Density, bulk modulus and band gap of crystals that contain bismuth from calculation

For 7 crystals that contain bismuth, the density, bulk modulus and band gap given in the table were obtained from HSE06 calculations performed with VASP.

```
crystal        structure  density (g/cm³)  bulk modulus (GPa)  band gap (eV)
NbRuBi      half-Heusler             11.1              175.35            1.1
GaBiTeO6            P312              7.2              152.26            3.6
YBiO3              P-3m1              8.0              141.79            3.2
Bi2O3              P-3m1             10.2              130.95            2.0
YBiO3               P3m1              7.9              122.01            3.7
Li2Mg2BiAs         P-4m2              4.3               42.16            1.1
NaBeBi          P6_3/mmc              5.4               32.40            1.3
```

The bulk modulus ranges from 32.40 GPa for NaBeBi to 175.35 GPa for NbRuBi. The density and the bulk modulus tend to increase together, so that crystals whose density is higher mostly show a higher bulk modulus. This trend does not hold for every pair, however. Of Bi2O3 and GaBiTeO6, Bi2O3 has the higher density (10.2 g/cm³ against 7.2 g/cm³), yet its bulk modulus (130.95 GPa) is lower than that of GaBiTeO6 (152.26 GPa). The 4 crystals that contain oxygen have a mean bulk modulus of 136.75 GPa, while the remaining ones average 83.30 GPa.